# Crystals with the rock-salt structure that contain chlorine: band gap and lattice parameter a

For 6 crystals with the rock-salt structure that contain chlorine, band gap and lattice parameter a were computed. The method was SCAN, and the program was GPAW. The table shows the results. The mean atomic mass is not a calculated result. It follows from the formula.

```
crystal  band gap (eV)   a (Å)  mean atomic mass (u)
LiCl             7.271  5.1114                 21.20
NaCl             5.971  5.5790                 29.22
KCl              5.879  6.2382                 37.27
VCl              0.000  5.3034                 43.20
RbCl             5.526  6.5691                 60.46
CsCl             5.460  6.9547                 84.18
```

CsCl has the largest lattice parameter a in the table, 6.9547 Å. The smallest lattice parameter a belongs to LiCl, with 5.1114 Å. Sorted by lattice parameter a, the crystals show a mostly rising mean atomic mass. A crystal with a larger lattice parameter a usually has a higher mean atomic mass. NaCl and VCl break the trend. The lattice parameter a is larger for NaCl (5.5790 Å) than for VCl (5.3034 Å). The mean atomic mass is lower for NaCl (29.22 u) than for VCl (43.20 u).